**Log entry: mean nearest-neighbour distance, formation energy and band gap of crystals of space group Cm**

Here are mean nearest-neighbour distance, formation energy and band gap for 14 crystals of space group Cm. All values come from HSE06 calculations run in the unnamed code.

| crystal | mean nearest-neighbour distance (Å) | formation energy (eV/atom) | band gap (eV) |
|---|---|---|---|
| Al2CoPd6 | 2.5483 | -0.713 | 0.0 |
| HfNbC | 2.1979 | -0.669 | 0.0 |
| SiGe6Sn4C | 2.3095 | 0.270 | 0.0 |
| Al4CoPd4 | 2.4891 | -0.730 | 0.0 |
| GeSn2TeSe3 | 2.7757 | -0.217 | 0.0 |
| Al2GaCd3Bi3Te3 | 2.7332 | -0.306 | 0.2 |
| ZnGaCuSe3 | 2.4131 | -0.701 | 1.2 |
| B4AsP3 | 1.9659 | -0.375 | 1.7 |
| ZnGaCuS3 | 2.2861 | -0.794 | 1.8 |
| MgCdTe2 | 2.8081 | -0.820 | 2.3 |
| MgZn3Se4 | 2.4798 | -0.997 | 2.6 |
| MgCdS2 | 2.4741 | -1.178 | 3.1 |
| Ba3SrCaO5 | 2.5265 | -2.625 | 3.7 |
| Ca3NbVO8 | 1.8808 | -2.926 | 5.3 |

SiGe6Sn4C comes out with the highest formation energy, 0.270 eV/atom. The lowest formation energy belongs to Ca3NbVO8, at -2.926 eV/atom. Roughly speaking, formation energy runs against band gap: a larger band gap mostly goes with a lower formation energy.

Compare B4AsP3 with Al4CoPd4: band gap is 1.7 eV and 0.0 eV, formation energy is -0.375 eV/atom and -0.730 eV/atom. So B4AsP3 has the larger band gap but the higher formation energy. Likewise for Al2GaCd3Bi3Te3 and Al2CoPd6: with 0.2 eV against 0.0 eV, Al2GaCd3Bi3Te3 has the larger band gap, yet Al2GaCd3Bi3Te3 is the one whose formation energy is higher (-0.306 eV/atom vs. -0.713 eV/atom).